**Computed estimated Vickers hardness, elastic constant C11 and Poisson's ratio for a set of crystals of space group P3m1 that contain antimony**

The table below collects the estimated Vickers hardness, elastic constant C11 and Poisson's ratio of 8 crystals of space group P3m1 that contain antimony, all of which were calculated with PBEsol in VASP 6.6.1.

```json
[
  {"crystal": "B3SbAsP", "estimated Vickers hardness (GPa)": 17.3, "C11 (GPa)": 292.4, "Poisson's ratio": 0.1655},
  {"crystal": "AlInSbAs", "estimated Vickers hardness (GPa)": 4.0, "C11 (GPa)": 92.6, "Poisson's ratio": 0.2916},
  {"crystal": "Ga6Sb3As2P", "estimated Vickers hardness (GPa)": 5.4, "C11 (GPa)": 113.5, "Poisson's ratio": 0.2508},
  {"crystal": "InBSb2", "estimated Vickers hardness (GPa)": 3.3, "C11 (GPa)": 74.1, "Poisson's ratio": 0.3323},
  {"crystal": "Al2GaInSb4", "estimated Vickers hardness (GPa)": 3.8, "C11 (GPa)": 86.0, "Poisson's ratio": 0.2813},
  {"crystal": "Al4SbAs3", "estimated Vickers hardness (GPa)": 5.2, "C11 (GPa)": 116.8, "Poisson's ratio": 0.2769},
  {"crystal": "AlIn5Sb3As3", "estimated Vickers hardness (GPa)": 3.5, "C11 (GPa)": 84.0, "Poisson's ratio": 0.2969},
  {"crystal": "GaIn2SbP2", "estimated Vickers hardness (GPa)": 4.8, "C11 (GPa)": 110.2, "Poisson's ratio": 0.2787}
]
```

Of all the crystals listed, B3SbAsP shows the highest elastic constant C11 (292.4 GPa), while the lowest elastic constant C11 belongs to InBSb2 (74.1 GPa). The estimated Vickers hardness and the elastic constant C11 broadly move together in this set, so that crystals with a higher estimated Vickers hardness mostly show a higher elastic constant C11 as well. Ga6Sb3As2P runs against this tendency: its estimated Vickers hardness of 5.4 GPa is higher than that of Al4SbAs3 (5.2 GPa), yet its elastic constant C11, 113.5 GPa, is lower than the 116.8 GPa found for Al4SbAs3. The mean elastic constant C11 is 89.4 GPa among the 5 crystals that contain indium and 174.2 GPa among those that do not.